Below are 8 crystals that contain cadmium. The densities of states near the Fermi level in the table come from PBEsol calculations run in CP2K 2026.2. Unlike the other columns, the mean atomic mass comes from the formula, not from the calculations.

```
crystal   structure  DOS within 0.2 eV of the Fermi level (states/eV per atom)  mean atomic mass (u)
MgZnCd2     Heusler                                                       0.32                  78.6
CeCdCuO4       I4mm                                                       0.18                  54.3
CdAg5Ge2       Pmm2                                                       0.27                  99.6
CdGeBiN        P3m1                                                       0.22                 102.0
Cd3BN3       P4/mmm                                                       0.08                  55.7
CdAg5Pb2       Pmm2                                                       0.27                 133.3
ZrCdCu2     Heusler                                                       0.33                  82.7
NaCdO2         R-3m                                                       1.39                  41.8
```

There is no clear trend between the mean atomic mass and the density of states near the Fermi level here. The extremes of the density of states near the Fermi level are NaCdO2 at 1.39 states/eV per atom and Cd3BN3 at 0.08 states/eV per atom.